Calculated shear modulus and Debye temperature of crystals that contain sulfur

The following table contains shear modulus and Debye temperature for 10 crystals that contain sulfur. The values were calculated with VASP 6.6.1 at the PBEsol level.

```
crystal             shear modulus (GPa)  elastic Debye temperature (K)
AgGaS2 (P3m1)                        25                            274
HfTeS (F-43m)                        19                            185
Zn2Cd2Se3S (Pm)                      21                            227
Ge4Se3S (P4/mmm)                     50                            360
Ba3SrS4 (Pm-3m)                      28                            269
Ga4Ag2As2SeS3 (C2)                   26                            269
MgCdSeS (Cm)                         16                            224
MgZn2CdS4 (Amm2)                     24                            301
Na2LiY3S6 (C2/m)                     32                            368
Hf2SN2 (P6_3/mmc)                    80                            393
```

Among the crystals listed, Hf2SN2 has the highest Debye temperature, at 393 K, and HfTeS the lowest, at 185 K. The shear modulus is mostly higher where the Debye temperature is higher. An exception is formed by MgZn2CdS4 and Ba3SrS4: the Debye temperature of MgZn2CdS4 (301 K) is higher than that of Ba3SrS4 (269 K), yet its shear modulus (24 GPa) is lower than that of Ba3SrS4 (28 GPa).